## Maximum atomic spin moment and density of states near the Fermi level across point defects in crystals that contain chromium, as calculated

The maximum atomic spin moment and density of states near the Fermi level shown for these 11 point defects in crystals that contain chromium are calculated values, obtained with r2SCAN in VASP 6.6.1.

| crystal | crystal structure | defect | max. spin moment of an atom (μB) | DOS within 0.4 eV of the Fermi level (states/eV per atom) |
|---|---|---|---|---|
| CrS2 | Pa-3 | 12.5% Cl | 2.924 | 0.182 |
| NbCrO4 | I-4m2 | 12.5% N | 2.544 | 0.283 |
| CrRh3 | Cu3Au type | Mo-doped, cell of 32 atoms | 2.909 | 0.996 |
| LaCrGe3 | P6_3/mmc | 25% Sr | 2.432 | 0.304 |
| TiCrN2 | P4/mmm | Ni-doped, cell of 32 atoms | 2.768 | 0.325 |
| Sr2HfCrO6 | Fm-3m | Sb-doped, cell of 40 atoms | 2.310 | 0.233 |
| Cr2FeS4 | spinel | S interstitial, cell of 29 atoms | 3.361 | 0.274 |
| CrC | rock salt | Nb-doped, cell of 32 atoms | 2.238 | 0.438 |
| CrAg2O2 | P-3m1 | Cr vacancy, cell of 34 atoms | 2.391 | 0.232 |
| CrIr3 | Cu3Au type | Mo-doped, cell of 32 atoms | 2.524 | 0.704 |
| VCrO3 | R3c | Cd-doped, cell of 40 atoms | 2.774 | 0.243 |

At the top stands the S interstitial in Cr2FeS4, whose maximum atomic spin moment of 3.361 μB is the largest in the table. At the other end lies Nb-doped CrC, at 2.238 μB. In this table, maximum atomic spin moment and density of states near the Fermi level show no clear relation. Similar maximum atomic spin moments, 2.924 μB for CrS2 with 12.5% Cl and 2.909 μB for Mo-doped CrRh3, go here with clearly different densities of states near the Fermi level, 0.182 states/eV per atom and 0.996 states/eV per atom.